# Table of minimum optical phonon frequency, Poisson's ratio, mean nearest-neighbour distance and Young's modulus for crystals that contain arsenic

In UPET 0.3.1, we ran PET-MAD-S 1.6 calculations on 9 crystals that contain arsenic. The table holds the resulting minimum optical phonon frequency, Poisson's ratio, mean nearest-neighbour distance and Young's modulus.

| crystal | structure | min. optical phonon at Γ (cm⁻¹) | Poisson's ratio | mean nearest-neighbour distance (Å) | Young's modulus (GPa) |
|---|---|---|---|---|---|
| TaNb3As2N2 | Cm | 135.40 | 0.2265 | 2.348 | 342.6 |
| B4Sb2AsP | P-42m | 126.89 | 0.1729 | 2.087 | 247.5 |
| YSc2As3 | P4/mmm | 55.97 | 0.2134 | 2.760 | 145.7 |
| Al4AsP3 | P-4m2 | 100.82 | 0.2499 | 2.387 | 114.3 |
| Al5SbAs3P3 | Cm | 48.99 | 0.2439 | 2.418 | 99.0 |
| Al4Ga2Sb5As | Cm | 48.41 | 0.2636 | 2.602 | 74.6 |
| Ga2In2Sb3As | Pm | 37.67 | 0.2754 | 2.606 | 64.2 |
| NaHgAsS3 | Cc | 34.60 | 0.2819 | 2.386 | 32.6 |
| K4BeAsP | R3m | 48.79 | 0.3160 | 2.764 | 21.2 |

Crystals with a higher Poisson's ratio tend to have a lower Young's modulus. Not every pair fits. Take TaNb3As2N2 (Poisson's ratio 0.2265, Young's modulus 342.6 GPa) and B4Sb2AsP (Poisson's ratio 0.1729, Young's modulus 247.5 GPa): TaNb3As2N2 has the higher Poisson's ratio, yet its Young's modulus is higher. Of all crystals in the table, K4BeAsP has the highest Poisson's ratio (0.3160), and B4Sb2AsP has the lowest Poisson's ratio (0.1729).